**Ionisation energy and mean nearest-neighbour distance of films that contain sulfur**

This section reports calculated values of the ionisation energy and mean nearest-neighbour distance for 14 films that contain sulfur. All calculations were carried out in SIESTA 5.4.2 at the WC level.

| crystal | crystal structure | film | ionisation energy (eV) | mean nearest-neighbour distance (Å) |
|---|---|---|---|---|
| CsRbS(111) | – | 9 Å, Cs at the surface | 2.146 | 3.34 |
| Rb2S(111) | – | 9 Å, Rb at the surface | 2.498 | 3.31 |
| RbKS(111) | – | 9 Å, K at the surface | 2.894 | 3.30 |
| SnPbTeS(11-20) | R3m | 8.6 Å | 4.556 | 2.78 |
| SnPbSeS(11-20) | R3m | 12.6 Å | 4.591 | 2.73 |
| SnS(110) | Pnma | 7.5 Å | 5.115 | 2.65 |
| KAuS(100) | Cmcm | 6.3 Å | 4.601 | 2.60 |
| Cd4PbS5(010) | C2/m | 7.8 Å | 4.917 | 2.56 |
| HgS(10-10) | wurtzite | 14.4 Å | 5.485 | 2.51 |
| CdS(10-10) | P6_3mc | 3.6 Å | 5.841 | 2.46 |
| SnS2(110) | I-42d | 11.7 Å | 6.343 | 2.39 |
| CdZnS2(11-20) | R3m | 8.0 Å | 6.017 | 2.35 |
| CuInS2(110) | I-42d | 7.9 Å | 5.231 | 2.31 |
| ZnCu2GeSe2S2(110) | Pmn2_1 | 10.0 Å | 5.143 | 2.29 |

The data suggest an inverse link between ionisation energy and mean nearest-neighbour distance, in the sense that a smaller mean nearest-neighbour distance is mostly found together with a higher ionisation energy. The trend does not hold for all pairs. The ionisation energy of CdS(10-10) is higher than that of ZnCu2GeSe2S2(110) (5.841 eV against 5.143 eV), but its mean nearest-neighbour distance is larger (2.46 Å against 2.29 Å). Another case of this kind concerns SnS2(110) and CuInS2(110). The ionisation energy of SnS2(110), at 6.343 eV, is higher than the 5.231 eV found for CuInS2(110). Nevertheless, its mean nearest-neighbour distance is larger, with 2.39 Å compared with 2.31 Å. The 3 crystals that contain rubidium have a mean ionisation energy of 2.513 eV, compared with 5.258 eV for the remaining ones. Of all crystals listed, SnS2(110) shows the highest ionisation energy (6.343 eV). At the other end of the range stands CsRbS(111), with 2.146 eV.